## Mean nearest-neighbour distance, density and formation energy for a set of crystals that contain copper

RPBE calculations performed in VASP 6.6.1 provide the mean nearest-neighbour distance, density and formation energy of the 13 crystals that contain copper collected here. Of the quantities in the table, the mean atomic mass alone is fixed by the formula and is not a calculated result.

```
crystal               mean nearest-neighbour distance (Å)  density (g/cm³)  mean atomic mass (u)  formation energy (eV/atom)
AlCu (P4/nmm)                                       2.577              5.3                  45.3                     -0.1374
AlCu2Ru (F-43m)                                     2.584              8.0                  63.8                     -0.1519
CuAgSn2 (Pnnm)                                      2.755              7.6                 102.2                      0.0476
CoCuSn2 (Pnnm)                                      2.608              8.1                  90.0                      0.0028
CdCu2O3 (P3m1)                                      2.029              5.7                  47.9                     -0.4557
Cu2Te (Imm2)                                        2.537              6.2                  84.9                      0.0687
Cu2Te (C2/c)                                        2.545              5.4                  84.9                      0.0521
CoCu3 (Cu3Au type)                                  2.584              8.5                  62.4                      0.1779
Cu2Te (antifluorite)                                2.708              6.9                  84.9                      0.0808
Co3Cu (Cu3Au type)                                  2.536              8.6                  60.1                      0.1197
Cu2Te (I4_1/amd)                                    2.546              6.4                  84.9                      0.1231
Cu6PdPt (Fm-3m)                                     2.661             10.6                  85.3                     -0.1283
Al6CuIr (P-6m2)                                     2.523              5.5                  52.2                     -0.2940
```

Mean atomic mass and mean nearest-neighbour distance are positively correlated in this set: crystals whose mean atomic mass is higher mostly have a larger mean nearest-neighbour distance. One exception concerns Cu2Te (Imm2) and CoCu3. The mean atomic mass is higher for Cu2Te (Imm2) (84.9 u) than for CoCu3 (62.4 u), whereas the mean nearest-neighbour distance is smaller for Cu2Te (Imm2) (2.537 Å) than for CoCu3 (2.584 Å). CuAgSn2 and CdCu2O3 mark the two ends of the mean nearest-neighbour distance range, at 2.755 Å and 2.029 Å respectively.